Calculated minimum direct gaps: crystals of space group C2

In CP2K, we ran PBE calculations on 10 crystals of space group C2. The table holds the resulting minimum direct gaps. Before these calculations, the structures had been relaxed with another method, PBEsol. Unlike the other columns, the mean atomic mass comes straight from the formula and not from the calculations.

<table>
<tr><th>crystal</th><th>mean atomic mass (u)</th><th>minimum direct gap (eV)</th></tr>
<tr><td>Al2In2S5O</td><td>46.0</td><td>0.765</td></tr>
<tr><td>ZnIn4CdSe8</td><td>90.6</td><td>0.855</td></tr>
<tr><td>Al3Ga2Sb5</td><td>82.9</td><td>0.970</td></tr>
<tr><td>Al5Ga2As7</td><td>57.1</td><td>1.532</td></tr>
<tr><td>ZrTiO4</td><td>33.8</td><td>2.799</td></tr>
<tr><td>LuSc5Ta2O14</td><td>44.8</td><td>3.480</td></tr>
<tr><td>TiSi2O6</td><td>22.2</td><td>4.340</td></tr>
<tr><td>LuYSi2O7</td><td>39.3</td><td>4.960</td></tr>
<tr><td>HfSi2O6</td><td>36.7</td><td>5.505</td></tr>
<tr><td>ZrSi2O6</td><td>27.0</td><td>5.564</td></tr>
</table>

If you compare the mean atomic mass and the minimum direct gap column, you will see that a higher mean atomic mass mostly goes with a smaller minimum direct gap. Al3Ga2Sb5 and Al2In2S5O go against this tendency. The mean atomic mass is 82.9 u for Al3Ga2Sb5 and 46.0 u for Al2In2S5O, so it is higher for Al3Ga2Sb5, but the minimum direct gap of Al3Ga2Sb5 is larger: 0.970 eV compared with 0.765 eV. Averaged over the 4 crystals that contain silicon, the minimum direct gap comes to 5.092 eV. The other crystals average 1.734 eV.